**Table of Debye temperature, effective electron mass and volume per atom for crystals of space group R-3m**

Each row gives one of 13 crystals of space group R-3m, with the Debye temperature, effective electron mass and volume per atom calculated with PBE in VASP 6.6.1.

\begin{tabular}{lrrr}
\hline
crystal & elastic Debye temperature (K) & electron mass (mₑ) & volume per atom (Å³) \\
\hline
Mg3ZnO4 & 727.0 & 0.33 & 9.736 \\
ZnSiN2 & 710.1 & 0.43 & 8.806 \\
Sc3InN4 & 694.3 & 0.44 & 11.909 \\
ScGaN2 & 610.1 & 0.52 & 10.651 \\
Li2TaCo3O8 & 505.3 & 1.17 & 9.900 \\
NaYS2 & 353.4 & 0.57 & 22.944 \\
BaMgS2 & 282.6 & 0.45 & 25.014 \\
SrPbF4 & 273.9 & 0.62 & 17.385 \\
Hf3PtS8 & 238.8 & 0.42 & 22.333 \\
CsNaF2 & 207.3 & 0.44 & 20.106 \\
MgPb3Se4 & 206.4 & 0.23 & 27.721 \\
CsK3Cl4 & 192.1 & 0.45 & 35.178 \\
Cu3AgO2 & 170.5 & 1.07 & 14.743 \\
\hline
\end{tabular}

The highest Debye temperature is found for Mg3ZnO4 and the lowest for Cu3AgO2, with 727.0 K and 170.5 K. Where the volume per atom is larger, the Debye temperature is usually lower. Compared with Cu3AgO2, BaMgS2 has the larger volume per atom (25.014 Å³ against 14.743 Å³) and still the higher Debye temperature (282.6 K against 170.5 K). The 3 crystals that contain nitrogen have a mean Debye temperature of 671.5 K. The others average 315.7 K.